### Computed densities of states near the Fermi level of crystals that contain tantalum

Using GPAW with rSCAN, I obtained densities of states near the Fermi level for 20 crystals that contain tantalum. These are listed in the table. Before these calculations, I had relaxed the crystal structures with PBE. Unlike the other values, the mean atomic mass follows from the formula alone.

| crystal | DOS within 0.2 eV of the Fermi level (states/eV per atom) | mean atomic mass (u) |
|---|---|---|
| TaSiC2 (P6_3mc) | 0.327 | 58.26 |
| TiTa2Si6 (C222) | 0.229 | 64.25 |
| TaAl3 (I4/mmm) | 0.137 | 65.47 |
| Ti3TaSi2Ge2 (Pmmm) | 0.542 | 65.75 |
| ZrTa2Si6 (C222) | 0.202 | 69.07 |
| TaNiSi2 (Pmn2_1) | 0.486 | 73.95 |
| TaNbC2 (P-6m2) | 0.807 | 74.47 |
| TaNbN2 (P-6m2) | 0.046 | 75.47 |
| HfTa2Si6 (C222) | 0.202 | 78.77 |
| HfTaNbC3 (I4mm) | 0.305 | 81.40 |
| TaNbP2 (P-6m2) | 0.162 | 83.95 |
| TiTaAlRu (P4mm) | 1.089 | 89.22 |
| TaNbSe8 (P422) | 0.244 | 90.56 |
| TaC (zinc blende) | 0.326 | 96.48 |
| TiTaCoRu (P4mm) | 0.483 | 97.20 |
| TaN (WC type) | 0.029 | 97.48 |
| TiTaCuRu (P4mm) | 0.518 | 98.36 |
| TaGe2 (P6_222) | 0.353 | 108.74 |
| Ta2WGe6 (C222) | 0.273 | 109.06 |
| HfTaSiGe (Pmmm) | 0.388 | 115.04 |

- The largest value of density of states near the Fermi level in this set, 1.089 states/eV per atom, is that of TiTaAlRu. The smallest, 0.029 states/eV per atom, is that of TaN.
- The mean atomic mass and the density of states near the Fermi level do not appear to be related in any clear way here.
- For the 3 crystals that contain ruthenium, the density of states near the Fermi level averages 0.697 states/eV per atom. For all other crystals in the table it averages 0.298 states/eV per atom.
- A pair with similar mean atomic mass but distinct density of states near the Fermi level is TiTaCoRu (97.20 u, 0.483 states/eV per atom) and TaN (97.48 u, 0.029 states/eV per atom).